### Density and volume per atom of crystals of three elements

We calculated the density and volume per atom of 16 crystals of three elements with PET-MAD-S 1.6, using UPET 0.3.1. The results are shown in the table below.

| crystal | structure | density (g/cm³) | volume per atom (Å³) |
|---|---|---|---|
| Ti3GeO8 | P3m1 | 2.045 | 23.298 |
| Si2CN4 | Aea2 | 2.234 | 13.188 |
| SrAl2Ga2 | Imm2 | 4.357 | 21.421 |
| Ga2CS | R3m | 4.764 | 15.991 |
| Ga2SbP | Ima2 | 4.973 | 24.390 |
| Ga2SbAs | Ima2 | 5.406 | 25.811 |
| Nb4Ge3C | P-43m | 5.826 | 21.431 |
| HfTiO4 | P2/c | 6.328 | 12.699 |
| Ga2InN3 | P6_3mc | 6.438 | 12.736 |
| ScBiO3 | P6_3/mmc | 6.536 | 15.343 |
| Zr3CN2 | I4/mmm | 6.963 | 12.468 |
| NbWO4 | Pmn2_1 | 8.300 | 11.361 |
| MgRh6P4 | P-6m2 | 8.409 | 13.744 |
| ZrMo3N4 | P-3m1 | 8.546 | 10.568 |
| Zn2CuAu | Heusler | 11.494 | 14.131 |
| HfWC2 | Pmm2 | 13.785 | 11.635 |

Of all the crystals in the table, Ga2SbAs has the largest volume per atom, at 25.811 Å³, and ZrMo3N4 has the smallest volume per atom, at 10.568 Å³. In this table, a larger volume per atom mostly comes with a lower density. We should read this as a tendency, since not every pair of crystals follows it. Nb4Ge3C does not follow this pattern. Its volume per atom of 21.431 Å³ is larger than the 13.188 Å³ of Si2CN4, yet its density, 5.826 g/cm³, is higher than that of Si2CN4 (2.234 g/cm³). Density is the mean atomic mass divided by the volume per atom. For Nb4Ge3C the mean atomic mass is 75.2 u, while for Si2CN4 it is 17.7 u. This difference in mass explains why Nb4Ge3C is denser than Si2CN4, even with its larger volume per atom. It helps to compare groups. Among the 5 crystals that contain gallium, the volume per atom averages 20.070 Å³, whereas the remaining crystals average 14.533 Å³.